Here are 6 crystals of three elements with their band gap, effective hole mass and effective electron mass. The values come from SCAN calculations run in VASP. The atomic positions and cells were relaxed with r2SCAN first, and the calculations here were run on those structures. The mean atomic mass doesn't come out of the calculations at all. It is fixed by the formula.

| crystal | structure | band gap (eV) | hole mass (mₑ) | electron mass (mₑ) | mean atomic mass (u) |
|---|---|---|---|---|---|
| K2SnAs2 | Ibam | 1.235 | 1.39 | 0.18 | 69.35 |
| Sn9Pb3O16 | C222 | 0.412 | 0.93 | 0.29 | 69.50 |
| Al4As3P | Pmm2 | 1.613 | 0.31 | 0.31 | 45.46 |
| CrPO4 | Cmcm | 2.112 | 2.23 | 1.15 | 24.49 |
| ScInN2 | P4/nmm | 0.883 | 0.50 | 0.35 | 46.95 |
| Cd2SeS | Cm | 1.176 | 0.34 | 0.12 | 83.96 |

There is a general tendency for the band gap to be smaller where the mean atomic mass is higher, with some exceptions. K2SnAs2 doesn't fit that tendency. Its mean atomic mass is higher than that of ScInN2 (69.35 u against 46.95 u), yet its band gap is larger (1.235 eV against 0.883 eV). The band gap ranges from 0.412 eV for Sn9Pb3O16 up to 2.112 eV for CrPO4.